We calculated band gap and effective electron mass for 12 crystals of space group Pm that contain oxygen. The method was PBEsol. The program was GPAW. The results are listed below. Unlike the other columns, the mean atomic mass needs no calculation. It is fixed by the formula.

```
crystal      band gap (eV)  electron mass (mₑ)  mean atomic mass (u)
Y2Au2S3O               1.6                 0.5                  85.5
Pb2SeSO6               2.9                 0.6                  62.1
MgCdSn2O4              0.8                 0.6                  54.8
MgZnCd2O4              0.5                 0.1                  47.3
YBiH2O4                2.6                 0.5                  45.5
Ba2SrTi3O9             2.0                 0.6                  43.3
ZnGeO2                 1.7                 0.4                  42.5
Mg2ZnCdS3O             1.2                 0.2                  42.3
Mg2ZnCdS2O2            1.2                 0.2                  40.3
Mg2ZnCdSO3             0.7                 0.2                  38.3
MgZnGe2O4              1.7                 0.4                  37.4
Mg2ZnCdO4              1.4                 0.2                  36.3
```

The band gap ranges from 0.5 eV for MgZnCd2O4 to 2.9 eV for Pb2SeSO6. The band gaps mostly follow the effective electron masses. A crystal with a larger effective electron mass usually has a larger band gap. MgCdSn2O4 and ZnGeO2 run against this tendency. The effective electron mass of MgCdSn2O4 is larger, at 0.6 mₑ against 0.4 mₑ. Yet its band gap is smaller, at 0.8 eV against 1.7 eV. For the 6 crystals that contain cadmium, the band gap averages 1.0 eV. For all others it averages 2.1 eV.